Calculated densities of states near the Fermi level of crystals that contain titanium

This table contains densities of states near the Fermi level of 13 crystals that contain titanium, computed at the PBE level with VASP. The calculations were performed on structures relaxed in advance with LDA. The mean atomic mass was obtained from the formula, not from the calculations.

| crystal | mean atomic mass (u) | DOS within 0.2 eV of the Fermi level (states/eV per atom) |
|---|---|---|
| TiNi (Cmcm) | 53 | 0.675 |
| LuTi2BiO6 (P4/mmm) | 58 | 0.596 |
| TiCoSi4 (Amm2) | 37 | 0.545 |
| YTi2CoH6 (Amm2) | 25 | 0.470 |
| TiNbW2Si4 (Pmm2) | 78 | 0.422 |
| ZrTiW2Si4 (Pmm2) | 77 | 0.408 |
| TiTaAl4 (Amm2) | 56 | 0.405 |
| HfTiW2Si4 (Pmm2) | 88 | 0.393 |
| TiTaNbC3 (P3m1) | 60 | 0.316 |
| TiSi (Pnma) | 38 | 0.286 |
| TiSi2 (Cmcm) | 35 | 0.258 |
| ZrTiSi4 (Amm2) | 42 | 0.225 |
| Ba2TiTaO6 (P4/mmm) | 60 | 0.216 |

At the top of the range in density of states near the Fermi level stands TiNi with 0.675 states/eV per atom. At the bottom stands Ba2TiTaO6 with 0.216 states/eV per atom. No consistent tendency links the mean atomic mass to the density of states near the Fermi level among the listed crystals. It is not shown by these calculations whether all of the crystals can be made. Some are known only on paper.